Here are calculated values for 13 films that contain oxygen, covering ionisation energy, band gap and electron affinity, obtained with PBEsol using GPAW. These calculations start from structures that had already been relaxed with r2SCAN.

```
crystal,crystal structure,film,ionisation energy (eV),band gap (eV),electron affinity (eV)
TiO2(010),Pbca,13.8 Å,7.8,2.161,5.596
Si2N2O(010),Cmc2_1,5.5 Å,6.1,2.915,3.213
HfTiO4(010),P2_12_12,5.1 Å,6.7,2.856,3.880
Ag2CO3(001),P2_1/m,9.8 Å,6.2,1.057,5.127
MgSiO3(001),C2/c,9.8 Å,6.2,3.013,3.138
SnSiO4(100),P-42_1m,9.1 Å,7.2,1.874,5.279
MgZnO2(11-20),P3m1,6.5 Å,5.8,2.198,3.593
NaNO2(100),Imm2,3.5 Å,5.7,2.853,2.850
HfSnO4(100),P2_1/m,11.3 Å,7.0,2.015,5.024
CaSO4(001),Cmcm,10.5 Å,7.0,5.516,1.491
Ta2O5(010),Cmmm,6.5 Å,5.7,1.653,4.012
ZnCdO2(11-20),P3m1,6.8 Å,5.8,0.885,4.939
Ba2YNbO6(110),Fm-3m,12.0 Å,5.2,2.555,2.676
```

Of all the entries, CaSO4(001) shows the largest band gap (5.516 eV) and ZnCdO2(11-20) the smallest (0.885 eV). There is a general tendency for the band gap to be smaller where the electron affinity is larger, with some exceptions. The trend breaks for TiO2(010) relative to ZnCdO2(11-20), where a larger electron affinity (5.596 eV rather than 4.939 eV) comes with a band gap that is larger, namely 2.161 eV rather than 0.885 eV.